Using UPET at the PET-OMAD-S level, I obtained the maximum zone-centre phonon frequency without LO shift, volume per atom and minimum optical phonon frequency for 10 crystals of space group I4/mmm, as tabulated below.

```
crystal    max. phonon at Γ, no LO shift (cm⁻¹)  volume per atom (Å³)  min. optical phonon at Γ (cm⁻¹)
Bi4Sb                                        75                 29.14                            35.44
SnPb2SeS2                                   171                 25.87                            29.92
Pb5Te4S                                     184                 31.97                           -85.48
Zr2Au                                       208                 20.47                            88.06
ZnRe2                                       231                 14.06                           180.25
Ga5Te3S2                                    245                 22.03                           -73.28
Mg2Sb                                       263                 23.13                            60.85
HfSi2                                       293                 15.76                           183.60
W3Si4                                       415                 13.68                           115.07
MgPb2H6                                    1188                 11.62                          -402.78
```

Across the table, the volume per atom and the maximum zone-centre phonon frequency without LO shift broadly move in opposite directions. An exception: Mg2Sb has a larger volume per atom than Zr2Au (23.13 Å³ against 20.47 Å³), yet its maximum zone-centre phonon frequency without LO shift of 263 cm⁻¹ is higher than the 208 cm⁻¹ of Zr2Au. The volume per atom ranges from 11.62 Å³ for MgPb2H6 to 31.97 Å³ for Pb5Te4S. Averaged over the 3 crystals that contain sulfur, the volume per atom is 26.62 Å³. The remaining crystals average 18.27 Å³.

The table lists the computed phonon frequencies, with imaginary ones written as negative values. A structure with such a frequency is not stable in the form I considered.